### Effective electron mass, formation energy and volume per atom of crystals of space group P-3m1, calculated values

I computed the effective electron mass, formation energy and volume per atom for 10 crystals of space group P-3m1 with PBEsol, using the unnamed plane-wave code, and collect the results in the following table.

```
crystal     electron mass (mₑ)  formation energy (eV/atom)  volume per atom (Å³)
Sr2MnSiO6                1.436                       −2.60                 11.82
ScInW2O8                 1.177                       −2.31                 17.79
ZrHf2O6                  0.935                       −3.49                 10.74
SrCa3Nb2O9               0.729                       −2.86                 14.83
Sc2Se3                   0.573                       −1.66                 24.18
K3NaSe2O8                0.554                       −1.45                 15.90
HfGeO4                   0.451                       −2.36                 25.13
ScAl2InO6                0.432                       −2.84                 10.61
Ba3TiSn2O9               0.346                       −2.62                 13.49
Ba3ZrSn2O9               0.328                       −2.68                 14.19
```

I find the largest volume per atom for HfGeO4 (25.13 Å³) and the smallest for ScAl2InO6 (10.61 Å³). In most cases, the crystal with the higher formation energy also has the larger volume per atom.

One counterexample is Sr2MnSiO6 compared with SrCa3Nb2O9. Its formation energy is higher (−2.60 eV/atom versus −2.86 eV/atom), while its volume per atom is smaller (11.82 Å³ versus 14.83 Å³). The same happens for K3NaSe2O8 and HfGeO4. Of the two, K3NaSe2O8 has the higher formation energy (−1.45 eV/atom, compared with −2.36 eV/atom for HfGeO4), and still its volume per atom, 15.90 Å³, is smaller than the 25.13 Å³ I get for HfGeO4.